Computed mean nearest-neighbour distance, band gap, density and formation energy for a set of crystals of space group Cm

We compute the mean nearest-neighbour distance, band gap, density and formation energy of 11 crystals of space group Cm with PBE, using VASP, and collect the results in the table below. Measured band gaps are usually larger than those that PBE gives. As is usual for PBE, the calculated volumes are slightly too large and the densities correspondingly slightly too low.

| crystal | mean nearest-neighbour distance (Å) | band gap (eV) | density (g/cm³) | formation energy (eV/atom) |
|---|---|---|---|---|
| MgCd5Te3Se2S | 2.6755 | 0.529 | 5.03 | -0.601 |
| AlGaIn2As4 | 2.5319 | 0.000 | 4.89 | -0.299 |
| Si5Ge6Pb | 2.4388 | 0.000 | 4.62 | 0.104 |
| Si6GeSn2C3 | 2.0851 | 0.000 | 4.02 | 0.361 |
| B4SbAsP2 | 2.0120 | 0.596 | 4.52 | -0.019 |
| AlGa5AsN5 | 1.9981 | 0.000 | 5.44 | -0.369 |
| Zr2HfGeO8 | 1.9962 | 3.393 | 5.71 | -2.970 |
| AlGa4InN6 | 1.9537 | 1.529 | 5.72 | -0.508 |
| YAl2Ga3N6 | 1.9420 | 1.967 | 4.89 | -0.855 |
| IrRuW2O10 | 1.8967 | 0.000 | 7.32 | -1.493 |
| MgZnSi2O6 | 1.7736 | 3.130 | 4.09 | -2.315 |

The band gap and the formation energy run in opposite directions: where the band gap is larger, the formation energy is usually lower. B4SbAsP2 and IrRuW2O10 illustrate a departure: the band gap is 0.596 eV for B4SbAsP2 and 0.000 eV for IrRuW2O10, but the formation energy of B4SbAsP2 (-0.019 eV/atom) is higher than that of IrRuW2O10 (-1.493 eV/atom). The 3 crystals that contain oxygen have a mean band gap of 2.174 eV, and the remaining ones a mean band gap of 0.578 eV.